# Calculated maximum atomic spin moments of crystals that contain manganese

The maximum atomic spin moments of 11 crystals that contain manganese were calculated with PBE in GPAW with local orbitals, and the results are collected in the following table. Before these calculations, the structures were relaxed with PBEsol, a different method. The mean atomic mass is simply obtained from the formula of each crystal, not from the calculations.

| crystal | max. spin moment of an atom (μB) | mean atomic mass (u) |
|---|---|---|
| MnBe3Au3Hg (R3) | 3.67 | 109.2 |
| MnCoPb (half-Heusler) | 3.35 | 107.0 |
| MnBe3CdAu3 (R3) | 3.62 | 98.2 |
| MnBe3AgAu3 (R3) | 3.67 | 97.6 |
| Mn2InSb (P-6m2) | 2.39 | 86.6 |
| LiMnBe3Au3 (R3) | 3.54 | 85.0 |
| Mn3Fe3Sn2 (P-6m2) | 1.84 | 71.2 |
| MnCo (CsCl type) | 2.70 | 56.9 |
| MnCo2Si (Heusler) | 2.88 | 50.2 |
| LiMnAs (P4/nmm) | 1.66 | 45.6 |
| MnS2 (Pa-3) | 1.08 | 39.7 |

There is a general tendency for the mean atomic mass to be higher in crystals whose maximum atomic spin moment is larger, even if not every pair follows it. MnBe3AgAu3 and MnCoPb go against this tendency. MnBe3AgAu3 has the larger maximum atomic spin moment (3.67 μB against 3.35 μB), yet its mean atomic mass is lower: 97.6 u against 107.0 u.

We should add that calculations like these do not establish that all of the crystals can be made. Some of them exist only on paper.